# Calculated minimum direct gaps for crystals that contain nitrogen

Below are minimum direct gaps for 11 crystals that contain nitrogen. They come from calculations with HSE06, carried out in VASP. The structures used here come from earlier relaxations with PBE. The mean atomic mass needs no calculation, since it follows from the formula of each crystal.

| crystal | structure | mean atomic mass (u) | minimum direct gap (eV) |
|---|---|---|---|
| Si3N4 | I-43d | 20.04 | 5.7 |
| AlN | zinc blende | 20.49 | 5.3 |
| Si3Ge3N8 | R-3m | 29.59 | 4.0 |
| Be2InN2Cl | P-6m2 | 32.72 | 1.9 |
| YAlN2 | R3m | 35.98 | 3.4 |
| AlAuC2N4 | C2/m | 38.00 | 3.9 |
| Y3Sc2AlN6 | P3m1 | 38.97 | 2.0 |
| YSc2InN4 | P2/m | 43.71 | 1.9 |
| AlIn2N3 | P3m1 | 49.77 | 1.0 |
| AlIn3N4 | P3m1 | 53.43 | 1.2 |
| In2PN | P-4m2 | 68.66 | 0.2 |

Of all entries, Si3N4 shows the largest minimum direct gap (5.7 eV) and In2PN the smallest (0.2 eV). In most pairs of crystals, the one with the larger minimum direct gap has the lower mean atomic mass. The tendency does not hold for AlAuC2N4 and Be2InN2Cl. Although AlAuC2N4 has the larger minimum direct gap, 3.9 eV compared with 1.9 eV, its mean atomic mass of 38.00 u is higher than the 32.72 u of Be2InN2Cl. Taking the 5 crystals that contain indium separately, their mean minimum direct gap comes to 1.2 eV, while the others average 4.0 eV.